### Comparing point defects in crystals that contain hafnium by change in volume per atom and distance to the site's neighbours

Here are 9 point defects in crystals that contain hafnium with their change in volume per atom and distance to the site's neighbours. Every value comes from a MACE-MPA-0 calculation run in MACE.

```
crystal    crystal structure                     defect  change in volume (%)  mean distance to neighbours (Å)
HfVMo2                  P2/m                     25% Ta                 1.728                             2.99
HfC                rock salt  Y-doped, cell of 32 atoms                 1.655                             2.41
Hf2InC              P6_3/mmc                      25% B                 1.453                             2.32
Hf2Si3C5                P3m1  Y-doped, cell of 40 atoms                 0.987                             2.31
Hf8C5                   R-3m  N-doped, cell of 26 atoms                -0.926                             2.30
ZrHfN2                 P-6m2  W-doped, cell of 36 atoms                -1.231                             2.26
Zr3Hf2CN4               R-3m                   11.1% Ta                -0.854                             2.24
HfO2                  P2_1/c                     25% Ta                -1.999                             2.10
HfSiC2                   R3m  B-doped, cell of 28 atoms                -3.436                             1.75
```

A larger change in volume per atom mostly comes with a larger distance to the site's neighbours. Not every crystal fits. Zr3Hf2CN4 with 11.1% Ta has a change in volume per atom of -0.854 % and N-doped Hf8C5 one of -0.926 %, so the change in volume per atom of Zr3Hf2CN4 with 11.1% Ta is larger. Yet the distance to the site's neighbours of Zr3Hf2CN4 with 11.1% Ta is smaller: 2.24 Å against 2.30 Å. Of all the crystals here, HfVMo2 with 25% Ta has the largest distance to the site's neighbours (2.99 Å) and B-doped HfSiC2 the smallest (1.75 Å).